**Crystals that contain hafnium compared by formation energies**

The table below gives the formation energies of 15 crystals that contain hafnium, calculated with PBEsol in GPAW 26.7.0. The mean atomic mass follows from the formula of each crystal and was not calculated.

```
crystal        structure  formation energy (eV/atom)  mean atomic mass (u)
ZrHfGe2O8             Cm                     −2.5341                 45.25
HfTa2SnS4          P-6m2                     −0.9134                 98.42
HfNbO4            Pmn2_1                     −2.8197                 55.90
HfSi3O8             Fmm2                     −2.8487                 32.56
SrHfZn2Cd2Sb4       P2/m                     −0.2111                110.87
HfTiSiC              R3m                     −0.7475                 66.61
HfVO4             Pmc2_1                     −2.7828                 48.90
Hf2Cu3            P4/nmm                     −0.1549                109.52
HfTi4Ta2VSi8        Cmmm                     −0.4758                 62.97
HfRuSe4           P4/mmm                     −0.4973                 99.24
La2HfFeS6          Fm-3m                     −1.4768                 70.45
Sr3Hf3In2C2        P-4m2                     −0.0112                105.20
ZrHf2NbSe8         P-4m2                     −0.8847                 97.74
Ba2HfTiO6           Pmm2                     −3.2873                 59.70
HfWO5               Pmm2                     −2.5833                 63.19
```

As a rule, the crystals with a higher formation energy also have a higher mean atomic mass, though the rule is not strict. The tendency does not hold everywhere. Take HfTi4Ta2VSi8 and HfTa2SnS4: HfTi4Ta2VSi8 has the higher formation energy, −0.4758 eV/atom against −0.9134 eV/atom, but its mean atomic mass of 62.97 u is lower than the 98.42 u of HfTa2SnS4. The same thing happens for ZrHfGe2O8 and Ba2HfTiO6. Although ZrHfGe2O8 has the higher formation energy of the two (−2.5341 eV/atom compared with −3.2873 eV/atom), its mean atomic mass (45.25 u) is lower than that of Ba2HfTiO6 (59.70 u). The highest formation energy in the table belongs to Sr3Hf3In2C2, at −0.0112 eV/atom, and the lowest to Ba2HfTiO6, at −3.2873 eV/atom. The 6 crystals that contain oxygen have a mean formation energy of −2.8093 eV/atom. For the others the mean is −0.5970 eV/atom.